The table lists the change in volume per atom, substitution energy, maximum gap near the Fermi level and distance to the site's neighbours of 11 iridium-doped crystals, calculated with r2SCAN in the unnamed plane-wave code.

```
crystal     crystal structure                      defect  change in volume (%)  substitution energy (eV)  max. gap near the Fermi level (eV)  mean distance to neighbours (Å)
Ta2O5                    Cmmm  Ir-doped, cell of 28 atoms                 -0.58                       9.1                                1.15                            1.953
TaInO4                   P2/c  Ir-doped, cell of 24 atoms                 -0.54                       9.1                                1.73                            1.976
KNbO3                     R3m  Ir-doped, cell of 45 atoms                 -1.97                       8.4                                1.40                            1.969
AlN                  wurtzite  Ir-doped, cell of 48 atoms                  1.05                       7.7                                1.23                            2.083
CdS               zinc blende  Ir-doped, cell of 32 atoms                 -1.39                       3.4                                0.63                            2.376
SnS                      Pnma  Ir-doped, cell of 32 atoms                 -1.73                       2.4                                0.54                            2.390
CdAs2                  I4_122  Ir-doped, cell of 24 atoms                 -2.71                       2.2                                0.27                            2.432
In2S3                    R-3c  Ir-doped, cell of 30 atoms                 -2.47                       1.1                                0.79                            2.407
La2MgCoO6                 R-3  Ir-doped, cell of 40 atoms                  1.87                       0.8                                1.21                            1.939
SnS2                    Fd-3m  Ir-doped, cell of 24 atoms                 -1.16                       0.2                                1.18                            2.376
Zr2InPd2Sb              I-42d  Ir-doped, cell of 24 atoms                  0.14                      -0.1                                0.60                            2.737
```

Where the distance to the site's neighbours is larger, the maximum gap near the Fermi level is mostly smaller. An exception is Ir-doped TaInO4. With a larger distance to the site's neighbours than Ir-doped La2MgCoO6 (1.976 Å and 1.939 Å), it has the larger maximum gap near the Fermi level (1.73 eV and 1.21 eV). The defects are neutral. Their energies refer to atoms exchanged with the pure elements.